**Calculated volume per atom and formation energy of crystals of two elements**

This table contains 10 crystals of two elements together with their volume per atom and formation energy. None of the values were taken from elsewhere, since I calculated all of them with r2SCAN in GPAW 26.7.0.

| crystal | volume per atom (Å³) | formation energy (eV/atom) |
|---|---|---|
| SbO2 (I4_1/amd) | 15.29 | -1.18 |
| NbS (WC type) | 15.60 | -1.10 |
| Al2Pt (I4/mcm) | 16.14 | -0.70 |
| AlAu (CsCl type) | 16.20 | -0.24 |
| ZrAl2 (cubic Laves) | 17.58 | -0.61 |
| Al2In (CdI2 type) | 19.42 | 0.18 |
| TiS2 (I4_1/amd) | 20.08 | -1.37 |
| CdP2 (I4_122) | 22.38 | -0.18 |
| Ge11Sn (P3m1) | 23.85 | 0.03 |
| KN3 (I4/mcm) | 27.89 | 1.24 |

The formation energy ranges from -1.37 eV/atom for TiS2 to 1.24 eV/atom for KN3. When I compared the formation energy with the volume per atom, a higher formation energy was most of the time linked to a larger volume per atom. I noticed at least one case that does not fit. With -0.70 eV/atom, the formation energy of Al2Pt is higher than the -1.37 eV/atom of TiS2, but the volume per atom of Al2Pt is smaller, at 16.14 Å³ against 20.08 Å³.